The table lists the mean nearest-neighbour distance and formation energy of 10 crystals of space group I4mm, calculated with PET-OMAD-S in UPET 0.3.1.

```
crystal,mean nearest-neighbour distance (Å),formation energy (eV/atom)
Cu8SiGe3,2.41,0.0006
Cu8Si3Ge,2.38,-0.0213
In2PdSn2,3.00,-0.1862
YAlInSb3,2.91,-0.2783
LaAl3Au,2.67,-0.6132
La2Sc2SiGe,2.96,-0.6610
LaRhGe3,2.56,-0.8076
Cs2GeI5Br,2.97,-1.0100
Cs2PbI5Br,3.17,-1.0289
Cs2SnI5Br,3.08,-1.1284
```

The highest formation energy belongs to Cu8SiGe3, at 0.0006 eV/atom. The lowest formation energy belongs to Cs2SnI5Br, at −1.1284 eV/atom. A higher formation energy mostly goes with a smaller mean nearest-neighbour distance in this table.

One case against the trend: for In2PdSn2 the formation energy is −0.1862 eV/atom and the mean nearest-neighbour distance is 3.00 Å, for LaRhGe3 the formation energy is −0.8076 eV/atom and the mean nearest-neighbour distance is 2.56 Å. The higher formation energy here comes with the larger mean nearest-neighbour distance. Cs2GeI5Br −1.0100 eV/atom, Cs2SnI5Br −1.1284 eV/atom, Cs2PbI5Br −1.0289 eV/atom: one element replaced down the group, the formation energy not monotonic. Of the listed crystals, 3 contain bromine. Their mean formation energy is −1.0558 eV/atom, against −0.3667 eV/atom for the remainder.